### Calculated elastic constant C33, elastic constant C13 and mean nearest-neighbour distance of crystals of space group P3m1 that contain selenium

This table covers 13 crystals of space group P3m1 that contain selenium. For each, it gives the elastic constant C33, elastic constant C13 and mean nearest-neighbour distance. We calculated them with PBEsol in SIESTA.

```
crystal      C33 (GPa)  C13 (GPa)  mean nearest-neighbour distance (Å)
ZnCoSeO         170.88       67.3                                2.069
Hg4SeS3          93.38       55.8                                2.568
Zn2SeS          132.80       46.4                                2.384
Hg2SeS           80.71       45.3                                2.585
CdHgSeS          84.06       45.0                                2.562
Zn2CdHgSe4      103.55       44.4                                2.529
ZnHgSe2          93.14       43.0                                2.521
Cd2SeS           87.80       43.0                                2.551
Mn2TeSe          67.73       42.1                                2.592
Zn2TeSe         111.64       40.9                                2.513
MgCd2SeS2        87.59       40.5                                2.529
MgCdHgSe3        71.27       37.8                                2.621
ZnCd3Te2Se2      82.14       35.6                                2.643
```

The mean nearest-neighbour distance is largest for ZnCd3Te2Se2, at 2.643 Å. It is smallest for ZnCoSeO, at 2.069 Å. There is an inverse trend between the mean nearest-neighbour distance and the elastic constant C33. Crystals with a larger mean nearest-neighbour distance mostly show a lower elastic constant C33. Hg4SeS3 and MgCd2SeS2 break the pattern. The mean nearest-neighbour distance is 2.568 Å for Hg4SeS3 and 2.529 Å for MgCd2SeS2. The elastic constant C33 is 93.38 GPa for Hg4SeS3 and 87.59 GPa for MgCd2SeS2, so that of Hg4SeS3 is higher. Along Zn2SeS 2.384 Å, Cd2SeS 2.551 Å, Hg2SeS 2.585 Å, only one element is replaced, each time by the next one down its group. Each step raises the mean nearest-neighbour distance.